The table below lists the maximum shift of a host atom and outward shift of the neighbours of 6 scandium vacancies. All values were calculated with LDA using the unnamed plane-wave code.

\begin{tabular}{lrrrr}
\hline
crystal & crystal structure & defect & max. shift of a host atom (Å) & mean outward shift of neighbours (Å) \\
\hline
Sc4Co7Ge6 & Im-3m & Sc vacancy, cell of 33 atoms & 0.13 & -0.072 \\
ScAlN2 & P3m1 & Sc vacancy, cell of 35 atoms & 0.16 & -0.002 \\
Sc3InN4 & Pmmm & Sc vacancy (site 2 of 2), cell of 31 atoms & 0.14 & 0.135 \\
Y2ScAlN4 & R-3m & Sc vacancy, cell of 31 atoms & 0.15 & 0.146 \\
Sc2InN3 & P-3m1 & Sc vacancy, +3\% biaxial strain in the (0001) plane, cell of 23 atoms & 0.16 & 0.146 \\
ScZnInO4 & R3m & Sc vacancy, cell of 27 atoms & 0.42 & 0.169 \\
\hline
\end{tabular}

If we compare the outward shift of the neighbours with the maximum shift of a host atom, we see a general tendency for a larger outward shift of the neighbours to come with a larger maximum shift of a host atom. The Sc vacancy in Y2ScAlN4 and the Sc vacancy in ScAlN2 are one example that goes against this tendency. The Sc vacancy in Y2ScAlN4 has the larger outward shift of the neighbours (0.146 Å against -0.002 Å), but its maximum shift of a host atom is smaller: 0.15 Å against 0.16 Å. The maximum shift of a host atom of the Sc vacancy in ScZnInO4, 0.42 Å, is the largest in the table, while that of the Sc vacancy in Sc4Co7Ge6, 0.13 Å, is the smallest.